## The density of states near the Fermi level and Fermi velocity of crystals of three elements

For this report I calculated the density of states near the Fermi level and Fermi velocity of 10 crystals of three elements with PBEsol, using FLEUR MaX-R8.1, and the results are collected in the table.

| crystal | DOS within 0.2 eV of the Fermi level (states/eV per atom) | mean Fermi velocity (×10⁵ m/s) |
|---|---|---|
| AlAg2Pd (F-43m) | 0.32 | 11.527 |
| Li2AuSn (F-43m) | 0.25 | 10.626 |
| Ni2CuSn (Heusler) | 0.54 | 6.203 |
| ZrNiSi2 (P4/mmm) | 0.47 | 4.790 |
| TiTaNb2 (Heusler) | 1.79 | 4.184 |
| VWN2 (Pmm2) | 0.47 | 4.035 |
| Co2NiPd (Cmmm) | 1.12 | 3.168 |
| AlCuRh2 (P4/mmm) | 1.01 | 2.688 |
| CoNi2Pt (Cmmm) | 1.37 | 2.526 |
| VFeSi (half-Heusler) | 1.37 | 2.265 |

There is a rough trend in the table. The crystals with a higher density of states near the Fermi level usually have a lower Fermi velocity. An example that breaks the pattern is TiTaNb2 compared with AlCuRh2. Its density of states near the Fermi level (1.79 states/eV per atom) is higher than that of AlCuRh2 (1.01 states/eV per atom), and still its Fermi velocity (4.184 ×10⁵ m/s) is higher than the 2.688 ×10⁵ m/s of AlCuRh2. At the top of the range for density of states near the Fermi level is TiTaNb2 with 1.79 states/eV per atom, and at the bottom is Li2AuSn with 0.25 states/eV per atom.